For each of 6 crystals of space group Pmc2_1 that contain selenium, the table gives lattice parameter b and lattice parameter c. Values are results of rev-vdW-DF2 calculations carried out with CP2K 2026.2.

| crystal | b (Å) | c (Å) |
|---|---|---|
| GeSnSe2 | 4.517 | 11.51 |
| Ge2TeSe | 4.506 | 11.56 |
| Sn2TeSe | 4.697 | 12.20 |
| Ge2SeS | 4.402 | 10.96 |
| Mo2SeS3 | 5.574 | 12.62 |
| Pb2TeSe | 4.557 | 13.03 |

The largest lattice parameter c in the table belongs to Pb2TeSe (13.03 Å), the smallest to Ge2SeS (10.96 Å). A larger lattice parameter b mostly goes with a larger lattice parameter c in this set.

GeSnSe2 and Ge2TeSe do not follow this tendency. GeSnSe2 has the larger lattice parameter b (4.517 Å against 4.506 Å), but its lattice parameter c (11.51 Å) is smaller than that of Ge2TeSe (11.56 Å). The 3 crystals that contain germanium have a mean lattice parameter c of 11.34 Å. For the others the mean is 12.62 Å. The lattice parameter c increases steadily along the series Ge2TeSe 11.56 Å, Sn2TeSe 12.20 Å, Pb2TeSe 13.03 Å.